The table below holds maximum atomic spin moment and surface energy for 6 films that contain iridium. All values were calculated with PBEsol using Quantum ESPRESSO.

```
crystal            crystal structure    film  max. spin moment of an atom (μB)  surface energy (J/m²)
Mn2AuIr(110)                  P4/mmm   5.9 Å                               3.9                    2.1
CoIr2(0001)                CdI2 type  19.1 Å                               1.7                    2.3
CoIr(001)                       C2/m  12.9 Å                               1.7                    3.3
Mn2CoIrGe2(11-20)              P-6m2   6.2 Å                               3.1                    1.7
Co2PtIr(100)                   I-4m2   5.5 Å                               1.9                    2.8
Co3IrRu(110)                    I4mm   5.5 Å                               1.9                    3.1
```

The highest surface energy belongs to CoIr(001) (3.3 J/m²) and the lowest to Mn2CoIrGe2(11-20) (1.7 J/m²). In most rows a larger maximum atomic spin moment goes with a lower surface energy. Co3IrRu(110) vs CoIr2(0001): the maximum atomic spin moment of Co3IrRu(110) is larger (1.9 μB vs 1.7 μB), its surface energy higher (3.1 J/m² vs 2.3 J/m²). Contrary to the trend.